# Computed density and band gap for crystals that contain rubidium

I ran PBE calculations in VASP 6.6.1 for 15 crystals that contain rubidium, and the table below gives the density and band gap that came out of them.

```
crystal        structure  density (g/cm³)  band gap (eV)
RbW2O6             Fd-3m              6.5           0.00
RbCd4P3             R-3m              5.0           0.00
RbAgSe      half-Heusler              4.7           0.40
RbAu2Br3            Cmcm              5.8           1.45
RbVCl3          P6_3/mmc              2.9           0.45
Cs2RbSn3I9         P-3m1              4.1           0.46
Cs2RbLaCl6         Fm-3m              2.8           4.87
RbCd2AsTe          I-4m2              4.4           0.00
RbK3Te4Se           Imm2              3.3           0.93
CsRb              P4/mmm              1.8           0.00
RbKBrNO8           I-4m2              2.8           0.00
Rb2ZrWCl6          P-3m1              4.0           0.41
Rb2PtS2             Immm              5.2           1.17
RbNaNbSe2           P3m1              4.2           0.00
RbLaBi            I4/mmm              5.4           0.00
```

As far as this table goes, the density shows no clear dependence on the band gap. The mean band gap is 1.91 eV for the 3 crystals that contain chlorine and 0.37 eV for all the others.